**Results for films that contain sulfur, ionisation energy, band gap and electron affinity**

For 7 films that contain sulfur, ionisation energy, band gap and electron affinity were computed with r2SCAN+D4, using VASP 6.6.1, and are collected below. Relaxation of the structures was done separately, with PBEsol, ahead of these runs.

| crystal | crystal structure | film | ionisation energy (eV) | band gap (eV) | electron affinity (eV) |
|---|---|---|---|---|---|
| Lu2S3(0001) | R-3c | 12.0 Å | 7.5 | 2.57 | 4.929 |
| MgZn2S3(100) | I-4m2 | 5.8 Å | 6.2 | 2.95 | 3.254 |
| MgHg2SeS2(11-20) | P3m1 | 8.4 Å | 6.0 | 1.58 | 4.396 |
| InS(001) | Pnnm | 7.9 Å | 5.7 | 1.64 | 4.101 |
| Zn3Hg2SeS4(010) | Imm2 | 4.0 Å | 5.5 | 1.84 | 3.623 |
| NaBiSeS(11-20) | R3m | 8.2 Å | 5.0 | 1.95 | 3.024 |
| BaAg2S2(11-20) | P-3m1 | 8.6 Å | 4.1 | 1.52 | 2.604 |

Sorting by ionisation energy roughly sorts by electron affinity as well, with a higher ionisation energy usually meaning a larger electron affinity. Compared with InS(001), MgZn2S3(100) has a higher ionisation energy, 6.2 eV against 5.7 eV, and nevertheless a smaller electron affinity, 3.254 eV against 4.101 eV.